Table of crystals of space group Cm with mean nearest-neighbour distance and band gap

For 16 crystals of space group Cm I calculated the mean nearest-neighbour distance and band gap with vdW-DF-cx, using SIESTA, and collected the results in the table below. The mean atomic mass column needs no calculation at all, since the formula fixes it.

```
crystal,mean atomic mass (u),mean nearest-neighbour distance (Å),band gap (eV)
BaPbBiSbS6,86.8,2.667,0.00
GaInSbN,80.1,2.221,0.00
Ge2Sn3C,85.6,2.417,0.00
Mn3TlAuO8,53.4,1.928,0.00
VInAs2I2,94.9,2.642,0.00
TaWTe2S2,114.0,2.548,0.00
AlInSbN,69.4,2.193,0.00
Hf3TeSe4S,112.3,2.631,0.24
Na2HfSnO4,50.9,2.132,0.46
SrSn3O4,63.5,2.215,0.89
GaAlAs2,61.6,2.478,0.91
CdZnS2,60.5,2.398,1.54
GaAlP2,39.7,2.382,1.59
Ta3NbN4O4,63.0,1.948,1.96
MgCdS2,50.2,2.487,2.13
GaAlN2,31.2,1.915,2.93
```

A clean example is GaAlN2 2.93 eV, GaAlP2 1.59 eV, GaAlAs2 0.91 eV: one element runs down its group and the band gap decreases steadily. There is a general tendency for the band gap to be smaller when the mean atomic mass is higher, but it is a tendency, not a strict rule. Hf3TeSe4S and GaInSbN go against the trend. The mean atomic mass is higher for Hf3TeSe4S (112.3 u versus 80.1 u), but the band gap of Hf3TeSe4S (0.24 eV) is larger than that of GaInSbN (0.00 eV). SrSn3O4 and Mn3TlAuO8 are also an exception. The mean atomic mass of SrSn3O4 (63.5 u) is higher than that of Mn3TlAuO8 (53.4 u), and still the band gap of SrSn3O4 (0.89 eV) is larger than the 0.00 eV of Mn3TlAuO8. Na2HfSnO4 and MgCdS2 have nearly the same mean atomic mass (50.9 u and 50.2 u), but their band gap differs clearly: 0.46 eV against 2.13 eV.